### Films that contain indium: calculated work function, mean nearest-neighbour distance and band gap

The table below lists the work function, mean nearest-neighbour distance and band gap of 10 films that contain indium, calculated with PBEsol in GPAW.

| crystal | crystal structure | film | work function (eV) | mean nearest-neighbour distance (Å) | band gap (eV) |
|---|---|---|---|---|---|
| InTe(001) | rock salt | 15.4 Å | 4.4 | 3.0366 | 0.000 |
| Ga3InC3(11-20) | P-6m2 | 8.6 Å | 4.4 | 2.0039 | 0.000 |
| Y2In3Tl3(111) | – | 10 Å, Tl at the surface | 3.9 | 3.1733 | 0.000 |
| Al2In(11-20) | CdI2 type | 6.0 Å | 4.2 | 2.8494 | 0.000 |
| In2Ag2Sb(0001) | – | 12 Å, Sb at the surface | 4.3 | 2.8207 | 0.000 |
| In2AsP(11-20) | R-3m | 3.9 Å | 4.7 | 2.5547 | 0.000 |
| Y2In(11-20) | P6_3/mmc | 8.0 Å | 3.6 | 3.1472 | 0.000 |
| AlIn2Cu3SeO5(100) | – | 14 Å, Se at the surface | 4.7 | 1.9423 | 0.000 |
| InBi(100) | – | 12 Å, Bi at the surface | 4.1 | 3.0983 | 0.000 |
| AgInTe2(11-20) | R-3m | 8.4 Å | 4.8 | 2.8135 | 0.000 |

As a rule, though not without exceptions, crystals whose work function is larger have a smaller mean nearest-neighbour distance. One departure from the trend involves AgInTe2(11-20) and Ga3InC3(11-20): AgInTe2(11-20) has the larger work function of the two (4.8 eV versus 4.4 eV) but the larger mean nearest-neighbour distance (2.8135 Å versus 2.0039 Å).